### Effective electron mass and band gap of crystals of four elements

We consider 7 crystals of four elements. Their effective electron mass and band gap were calculated at the PBE+rVV10L level with VASP and are listed in the table.

```
crystal	electron mass (mₑ)	band gap (eV)
SrZrBr2O2 (P4mm)	0.97	2.112
ZrPbBr2O2 (P4mm)	1.28	1.835
Li2TiCu2S4 (Cm)	1.30	1.503
YScInN3 (P3m1)	0.48	1.165
WMoTe2Se2 (P3m1)	0.51	0.734
WMoTe2Se2 (P-6m2)	0.68	0.458
LuSbN2F2 (P-4m2)	0.24	0.372
```

The values of the effective electron mass span a range between LuSbN2F2, at 0.24 mₑ, and Li2TiCu2S4, at 1.30 mₑ. The band gap and the effective electron mass broadly rise together: a larger band gap usually goes with a larger effective electron mass. Compared with Li2TiCu2S4, SrZrBr2O2 has a larger band gap (2.112 eV versus 1.503 eV) but an effective electron mass that is smaller (0.97 mₑ versus 1.30 mₑ), contrary to the general tendency.